### A table of band gap and ionisation energy for films that contain oxygen

Here we summarize revPBE calculations in SIESTA of the band gap and ionisation energy for 10 films that contain oxygen. Structure relaxation had been done separately, with PBEsol.

<table>
<tr><th>crystal</th><th>crystal structure</th><th>film</th><th>band gap (eV)</th><th>ionisation energy (eV)</th></tr>
<tr><td>HfSiO4(100)</td><td>P4/nbm</td><td>7.5 Å</td><td>4.08</td><td>7.3</td></tr>
<tr><td>InCuO2(11-20)</td><td>R-3m</td><td>8.3 Å</td><td>0.34</td><td>4.2</td></tr>
<tr><td>Sc2O3(0001)</td><td>R-3c</td><td>9.4 Å</td><td>4.20</td><td>7.9</td></tr>
<tr><td>Y3AlO6(010)</td><td>Cm</td><td>3.5 Å</td><td>3.26</td><td>4.9</td></tr>
<tr><td>TiGe2O6(001)</td><td>C2</td><td>5.8 Å</td><td>2.45</td><td>7.1</td></tr>
<tr><td>ZrO2(100)</td><td>P2_1/c</td><td>10.1 Å</td><td>3.50</td><td>6.9</td></tr>
<tr><td>HfO2(100)</td><td>P4_2/nmc</td><td>5.3 Å</td><td>2.75</td><td>4.3</td></tr>
<tr><td>CaFeSO(11-20)</td><td>P6_3mc</td><td>5.6 Å</td><td>0.26</td><td>3.6</td></tr>
<tr><td>Ga2O3(100)</td><td>C2/m</td><td>6.0 Å</td><td>2.35</td><td>6.9</td></tr>
<tr><td>MgSiO3(001)</td><td>C2/m</td><td>11.0 Å</td><td>2.78</td><td>5.8</td></tr>
</table>

As a rule, the band gap is larger where the ionisation energy is higher, with some exceptions. The trend does not hold for TiGe2O6(001) and Y3AlO6(010). With 7.1 eV against 4.9 eV, TiGe2O6(001) has the higher ionisation energy, and still its band gap, at 2.45 eV, is smaller than that of Y3AlO6(010), at 3.26 eV. A second exception is Ga2O3(100) against HfO2(100): Ga2O3(100) has the higher ionisation energy (6.9 eV against 4.3 eV), yet its band gap of 2.35 eV is smaller than the 2.75 eV of HfO2(100).